**On the Debye temperature, Young's modulus and formation energy of crystals of four elements**

The following table contains the Debye temperature, Young's modulus and formation energy of 10 crystals of four elements. These values were obtained by calculation with PET-MAD-S 1.6, run in UPET.

| crystal | structure | elastic Debye temperature (K) | Young's modulus (GPa) | formation energy (eV/atom) |
|---|---|---|---|---|
| Si5GeSnC5 | Cm | 750.4 | 294 | 0.202 |
| Cu4SiSn3P8 | C2 | 271.4 | 61 | -0.055 |
| GaIn3Sb2As2 | Fmm2 | 225.5 | 64 | -0.284 |
| AlGa5As3N3 | Pm | 421.8 | 144 | -0.299 |
| ThLaW2B8 | Amm2 | 607.8 | 408 | -0.570 |
| Sc3AlGa4P8 | Fmm2 | 320.1 | 63 | -0.742 |
| TaNb3As2N2 | Cm | 525.9 | 343 | -0.825 |
| Al2GaInN4 | Pm | 646.6 | 259 | -0.976 |
| HfNbCN | P-6m2 | 464.8 | 260 | -1.082 |
| Ba2Sn2N3F3 | Cm | 346.6 | 110 | -1.459 |

On the whole, where the Debye temperature was higher, the Young's modulus was higher too. One exception was Si5GeSnC5, whose Debye temperature of 750.4 K was higher than the 607.8 K of ThLaW2B8, while its Young's modulus, 294 GPa, was lower than that of ThLaW2B8, 408 GPa. The Young's modulus ranged from 61 GPa for Cu4SiSn3P8 to 408 GPa for ThLaW2B8.